The table lists the elastic constant C12 and shear modulus of 16 crystals that contain aluminium, calculated with WC in SIESTA 5.4.2.

| crystal | structure | C12 (GPa) | shear modulus (GPa) |
|---|---|---|---|
| Al2In | CdI2 type | 58.22 | 6.8 |
| AlAgTe2 | I-42d | 48.66 | 15.5 |
| AlGaBi2 | P3m1 | 31.46 | 21.5 |
| ZnAlSbSe | R3m | 35.60 | 25.8 |
| AlGa2Sb3 | I-4m2 | 21.13 | 30.6 |
| AlSb | Pa-3 | 35.36 | 30.9 |
| Al2GaInSe6 | R3 | 56.19 | 31.1 |
| AlInAs2 | I-42d | 50.12 | 32.8 |
| AlAs | zinc blende | 53.18 | 39.4 |
| AlGa2As3 | I-4m2 | 26.77 | 41.2 |
| AlP | zinc blende | 63.59 | 45.5 |
| Al2NiAg | R-3m | 106.65 | 48.4 |
| Al2S3 | R-3c | 67.45 | 56.8 |
| AlF3 | ReO3 type | 59.73 | 81.5 |
| ScAlO3 | R-3 | 171.49 | 100.3 |
| Ta2Al3Co | R-3m | 97.87 | 119.1 |

Across the table, a higher shear modulus and a higher elastic constant C12 generally occur together. AlGa2As3 runs against this trend: its shear modulus is higher than that of Al2In (41.2 GPa against 6.8 GPa), yet its elastic constant C12 is lower (26.77 GPa against 58.22 GPa). Of all entries, ScAlO3 has the highest elastic constant C12, at 171.49 GPa, and AlGa2Sb3 the lowest elastic constant C12, at 21.13 GPa. Averaged over the 3 crystals that contain antimony, the elastic constant C12 is 30.70 GPa, against 68.57 GPa for the rest.